Crystals with the zinc-blende structure compared by minimum direct gaps

Take 14 crystals with the zinc-blende structure. Their minimum direct gaps, as listed below, were obtained from PBEsol calculations in Quantum ESPRESSO. The geometries were fixed in advance. They had been relaxed with PBE. Keep in mind that the mean atomic mass is not computed. It is fixed by the formula.

```
crystal  minimum direct gap (eV)  mean atomic mass (u)
BN                          8.73                  12.4
SiC                         4.44                  20.0
AlN                         3.92                  20.5
MgO                         3.40                  20.2
AlP                         2.96                  29.0
BSb                         2.50                  66.3
ZnS                         1.87                  48.7
AlAs                        1.66                  51.0
GaP                         1.51                  50.3
SiGe                        1.32                  50.4
SnC                         0.63                  65.4
CdTe                        0.48                 120.0
TiC                         0.39                  29.9
SiSn                        0.34                  73.4
```

The minimum direct gap and the mean atomic mass tend to go opposite ways. A larger minimum direct gap usually comes with a lower mean atomic mass. There can be exceptions. BSb and TiC break the pattern. The minimum direct gap of BSb is larger: 2.50 eV against 0.39 eV. But its mean atomic mass is higher: 66.3 u against 29.9 u. Look at AlN 3.92 eV, AlP 2.96 eV, AlAs 1.66 eV. Only one element changes, going down a group. The minimum direct gap drops at every step.